Density, density of states near the Fermi level, mean nearest-neighbour distance and Fermi velocity across crystals of space group Fd-3m

The table below lists density, density of states near the Fermi level, mean nearest-neighbour distance and Fermi velocity for 7 crystals of space group Fd-3m. All values were calculated with PBE in GPAW.

```
crystal  density (g/cm³)  DOS within 0.2 eV of the Fermi level (states/eV per atom)  mean nearest-neighbour distance (Å)  mean Fermi velocity (×10⁵ m/s)
NaTl                6.76                                                      0.388                               3.3098                           6.749
LiCd                5.23                                                      0.338                               2.9089                          10.146
LiZn                4.09                                                      0.316                               2.6727                           9.941
NaAg                4.99                                                      0.301                               3.0474                           9.072
NaIn                4.46                                                      0.255                               3.2186                           7.460
LiIn                4.98                                                      0.208                               2.9765                           6.283
LiAl                1.75                                                      0.171                               2.7566                           5.623
```

Crystals with a higher density of states near the Fermi level mostly have a higher density as well. It is a tendency, not a strict rule. LiZn and LiIn go against this. LiZn has the higher density of states near the Fermi level, 0.316 states/eV per atom against 0.208 states/eV per atom. Yet its density is lower, 4.09 g/cm³ against 4.98 g/cm³. The highest density of states near the Fermi level belongs to NaTl, with 0.388 states/eV per atom. The lowest belongs to LiAl, with 0.171 states/eV per atom.